### Calculated density, volume per atom and density of states near the Fermi level for crystals of space group P3m1

PBE+D3(BJ) calculations in GPAW 26.7.0 supply the density, volume per atom and density of states near the Fermi level for the 8 crystals of space group P3m1 of this table.

<table>
<tr><th>crystal</th><th>density (g/cm³)</th><th>volume per atom (Å³)</th><th>DOS within 0.2 eV of the Fermi level (states/eV per atom)</th></tr>
<tr><td>TaNbSe3S</td><td>7.438</td><td>20.2</td><td>0.853</td></tr>
<tr><td>NbSnTe4</td><td>7.132</td><td>28.0</td><td>0.826</td></tr>
<tr><td>TaNbSeS3</td><td>6.404</td><td>19.4</td><td>0.822</td></tr>
<tr><td>TaVSe2S2</td><td>6.582</td><td>19.1</td><td>0.607</td></tr>
<tr><td>PtWTeS3</td><td>8.536</td><td>19.5</td><td>0.526</td></tr>
<tr><td>VBiC2</td><td>7.692</td><td>15.3</td><td>0.492</td></tr>
<tr><td>VSnSe2S2</td><td>5.147</td><td>21.1</td><td>0.392</td></tr>
<tr><td>InAuSe2</td><td>6.960</td><td>28.0</td><td>0.194</td></tr>
</table>

The density ranges from 5.147 g/cm³ for VSnSe2S2 to 8.536 g/cm³ for PtWTeS3. The volume per atom does not follow the density in any clear way here. Density is the mean atomic mass divided by the volume per atom. With the mass in u and the volume in Å³, multiplying by 1.6605 gives g/cm³. A mean density of 6.506 g/cm³ holds for the 5 crystals that contain selenium, and one of 7.787 g/cm³ for the others. These calculations say nothing about whether every crystal listed can be made, and some are known only on paper.